## Survey of electron affinity, ionisation energy and minimum direct gap across films that contain phosphorus

Below are 8 films that contain phosphorus. For each, the electron affinity, ionisation energy and minimum direct gap were calculated with r2SCAN+rVV10, using VASP. Each structure had first been relaxed with a different method, PBEsol.

<table>
<tr><th>crystal</th><th>crystal structure</th><th>film</th><th>electron affinity (eV)</th><th>ionisation energy (eV)</th><th>minimum direct gap (eV)</th></tr>
<tr><td>In5Sb2P3(110)</td><td>–</td><td>10 Å, Sb at the surface</td><td>4.0</td><td>4.4</td><td>0.754</td></tr>
<tr><td>GaInSbP(11-20)</td><td>P3m1</td><td>8.4 Å</td><td>3.9</td><td>5.0</td><td>1.271</td></tr>
<tr><td>In5As2P3(110)</td><td>–</td><td>10 Å, As at the surface</td><td>4.0</td><td>5.2</td><td>1.325</td></tr>
<tr><td>InP(110)</td><td>zinc blende</td><td>16.6 Å</td><td>4.0</td><td>5.4</td><td>1.396</td></tr>
<tr><td>AlGa4As4P(100)</td><td>I-4m2</td><td>8.0 Å</td><td>4.1</td><td>5.4</td><td>1.615</td></tr>
<tr><td>AlGaInP3(010)</td><td>Imm2</td><td>4.0 Å</td><td>3.7</td><td>5.7</td><td>2.028</td></tr>
<tr><td>Mg2PCl(11-20)</td><td>P-6m2</td><td>11.2 Å</td><td>3.1</td><td>5.1</td><td>2.093</td></tr>
<tr><td>ScPO4(110)</td><td>I4_1/amd</td><td>4.7 Å</td><td>3.5</td><td>8.2</td><td>4.748</td></tr>
</table>

- On the whole, the ionisation energy is higher where the minimum direct gap is larger. This is a tendency, not a law.
- Compare Mg2PCl(11-20) and InP(110). The minimum direct gap of Mg2PCl(11-20) is larger, at 2.093 eV against 1.396 eV. Yet its ionisation energy is lower: 5.1 eV against 5.4 eV.
- Of the crystals listed, 5 contain indium. Their mean minimum direct gap is 1.355 eV. The mean for the remainder is 2.819 eV.